For this table we calculated the surface energy and mean nearest-neighbour distance of 10 films that contain titanium, using SevenNet-0 as implemented in SevenNet.

| crystal | crystal structure | film | surface energy (J/m²) | mean nearest-neighbour distance (Å) |
|---|---|---|---|---|
| Ti3Nb(100) | I4/mmm | 4.0 Å | 1.6 | 2.746 |
| TiNbGe4(110) | F222 | 6.6 Å | 1.0 | 2.562 |
| HfTiN2(001) | Pmmn | 12.5 Å | 2.5 | 2.143 |
| ZrTiNbN3(010) | Imm2 | 6.6 Å | 1.1 | 2.139 |
| TiN(001) | rock salt | 18.9 Å | 1.4 | 2.099 |
| Ti2NbN3(100) | C2/m | 12.9 Å | 0.9 | 2.081 |
| HfTi2N2O(110) | I4mm | 8.6 Å | 1.2 | 2.057 |
| TiVO4(010) | Cmmm | 9.9 Å | 0.5 | 1.894 |
| ZrTiO4(010) | P2_1/m | 7.7 Å | 0.5 | 1.875 |
| TiSiO4(010) | Cmmm | 15.9 Å | 0.9 | 1.826 |

- For HfTiN2(001) and ZrTiNbN3(010) the mean nearest-neighbour distance is almost the same (2.143 Å versus 2.139 Å), yet the surface energy of HfTiN2(001) is 2.5 J/m² and that of ZrTiNbN3(010) is 1.1 J/m².
- As a rule of thumb for this set, the larger the mean nearest-neighbour distance, the higher the surface energy, with some exceptions.
- An example that goes the other way: the mean nearest-neighbour distance of TiNbGe4(110) (2.562 Å) is larger than that of TiN(001) (2.099 Å), and still TiNbGe4(110) has a lower surface energy, 1.0 J/m² compared with 1.4 J/m².
- The mean surface energy is 0.8 J/m² for the 4 crystals that contain oxygen and 1.4 J/m² for all the others.